The table below collects the defect formation energy and maximum shift of a host atom for 9 point defects in crystals that contain lithium. Every value comes from a MACE-MPA-0 calculation carried out in MACE.

```
crystal    crystal structure                                             defect  defect formation energy (eV)  max. shift of a host atom (Å)
LiAlO2              P4_12_12                       Al vacancy, cell of 31 atoms                        12.961                           0.29
Li2ZrTeO6                 R3  Te-on-Li antisite (site 2 of 2), cell of 40 atoms                         6.264                           0.25
Li2TaNbO6                 R3          O vacancy (site 2 of 2), cell of 39 atoms                         5.068                           0.24
Ba2LiOsO6              Fm-3m                       Li vacancy, cell of 39 atoms                         3.417                           0.06
Li3Ti8O16              P-4m2                   N interstitial, cell of 28 atoms                         3.121                           1.08
LiAgCl2                 P3m1                       Li vacancy, cell of 35 atoms                         3.099                           0.25
Li6BrClO2             P4/mmm         Li vacancy (2-fold site), cell of 29 atoms                         2.955                           0.16
LiPd2Sb              Heusler                Li-on-Pd antisite, cell of 32 atoms                        −0.016                           0.03
Li2TaSbO6                 R3                  Li interstitial, cell of 41 atoms                        −1.085                           0.52
```

The maximum shift of a host atom ranges from 0.03 Å for the Li-on-Pd antisite in LiPd2Sb up to 1.08 Å for the N interstitial in Li3Ti8O16. The maximum shifts of a host atom do not follow the defect formation energies in any clear way across this set. A close match in defect formation energy does not imply a close match in maximum shift of a host atom, as the comparison of the N interstitial in Li3Ti8O16 and the Li vacancy in LiAgCl2 shows: their defect formation energies are 3.121 eV and 3.099 eV, their maximum shifts of a host atom 1.08 Å and 0.25 Å.

All defects are neutral, and their energies refer to atoms exchanged with the pure elements.